**Computed ionisation energy, band gap, electron affinity and surface energy for a set of films that contain lanthanum**

Listed below are 10 films that contain lanthanum, each with its ionisation energy, band gap, electron affinity and surface energy as calculated with r2SCAN in VASP.

```
crystal         crystal structure    film  ionisation energy (eV)  band gap (eV)  electron affinity (eV)  surface energy (J/m²)
LaSO(110)                    Cmce  13.4 Å                    3.70           2.09                   1.609                    1.0
LaCl3(0001)                P6_3/m   6.6 Å                    7.17           4.04                   3.139                    0.4
LaCuSeO(100)               P4/nmm   8.0 Å                    3.64           1.76                   1.879                    0.8
CaLaAlO4(100)                I4mm   7.4 Å                    4.95           3.67                   1.273                    1.4
LaBC(100)                    I4mm   8.0 Å                    1.91           0.56                   1.344                    0.8
LaTaO4(010)                  P2/c  11.3 Å                    7.04           4.41                   2.626                    0.7
NaLaTe2(10-10)               R-3m   4.0 Å                    4.65           0.95                   3.698                    0.5
La3LuO6(010)                   Cm   7.7 Å                    4.22           3.24                   0.980                    1.0
LaLuY2O6(010)                  Cm   5.5 Å                    4.10           2.84                   1.264                    1.6
LaCuO2(11-20)                R-3m   5.7 Å                    3.34           1.96                   1.378                    0.9
```

As a rule, the ionisation energy tends to be higher where the band gap is larger. One exception is LaSO(110): its band gap is larger than that of NaLaTe2(10-10) (2.09 eV against 0.95 eV), yet its ionisation energy, 3.70 eV, is lower than that of NaLaTe2(10-10), 4.65 eV. Between LaBC(100) and LaTaO4(010) lies the full spread in band gap, from 0.56 eV to 4.41 eV.